Computed band gap, density, lattice parameter a and formation energy across crystals of space group P-43m that contain phosphorus

Below are 12 crystals of space group P-43m that contain phosphorus. For each, the table gives band gap, density, lattice parameter a and formation energy, calculated with PBE in GPAW 26.7.0.

| crystal | band gap (eV) | density (g/cm³) | a (Å) | formation energy (eV/atom) |
|---|---|---|---|---|
| Fe4P | 0.000 | 6.123 | 4.101 | 0.5427 |
| In4Sb3P | 0.000 | 5.309 | 6.444 | -0.1305 |
| AlIn3P4 | 1.075 | 4.141 | 5.835 | -0.3429 |
| Ga3BP4 | 1.077 | 3.839 | 5.298 | -0.2735 |
| NaSrIn3P4 | 0.268 | 3.776 | 6.338 | -0.3178 |
| InB3P4 | 0.000 | 3.753 | 4.932 | 0.0436 |
| Na4Zn4AsP3 | 0.299 | 3.651 | 6.190 | -0.2717 |
| NaCaIn3P4 | 0.519 | 3.638 | 6.236 | -0.3574 |
| GaB3P4 | 0.345 | 3.357 | 4.818 | -0.1866 |
| Mg3Sb2P4 | 0.000 | 3.127 | 6.161 | -0.1317 |
| Mg3SbAsP4 | 0.000 | 2.964 | 6.041 | -0.1705 |
| AlB3P4 | 0.961 | 2.723 | 4.817 | -0.2201 |

There is a tendency here. Crystals with a larger band gap mostly show a lower formation energy. One exception is Ga3BP4 compared with NaCaIn3P4. The band gap of Ga3BP4 is larger (1.077 eV against 0.519 eV). Its formation energy, -0.2735 eV/atom, is still higher than the -0.3574 eV/atom of NaCaIn3P4. Look also at AlB3P4 and NaSrIn3P4. With 0.961 eV, AlB3P4 has the larger band gap of the two, while NaSrIn3P4 has 0.268 eV. In formation energy, though, AlB3P4 comes out higher, with -0.2201 eV/atom against -0.3178 eV/atom for NaSrIn3P4. Consider the series AlB3P4 0.961 eV, GaB3P4 0.345 eV, InB3P4 0.000 eV. One element moves down a group, and the band gap decreases each time.

With PBE, volumes tend to be slightly too large. The densities are then slightly too low.